**Crystals that contain palladium, calculated elastic constant C12 and maximum zone-centre phonon frequency without LO shift**

The elastic constant C12 and maximum zone-centre phonon frequency without LO shift shown here for 8 crystals that contain palladium are calculated values. UPET 0.3.1 was used, with PET-OMat-S as the method.

| crystal | C12 (GPa) | max. phonon at Γ, no LO shift (cm⁻¹) |
|---|---|---|
| NiPdBi2 (P-3m1) | 70.55 | 197.6 |
| MgZn2Pd (Heusler) | 91.68 | 255.7 |
| Fe2Ni2Pd5Si (P4/mmm) | 102.17 | 316.6 |
| NiPd2Si6 (I4/mmm) | 102.73 | 345.1 |
| Ti6PdPt (P4/mmm) | 113.10 | 244.7 |
| ScTaPd6 (P4/mmm) | 122.97 | 207.4 |
| NiPdSi2 (P4mm) | 156.37 | 373.7 |
| Mn2NiPdSb2 (P-62m) | 210.20 | 223.2 |

The highest elastic constant C12 in the table is found for Mn2NiPdSb2 (210.20 GPa), the lowest for NiPdBi2 (70.55 GPa). No clear relation between maximum zone-centre phonon frequency without LO shift and elastic constant C12 is seen in this table.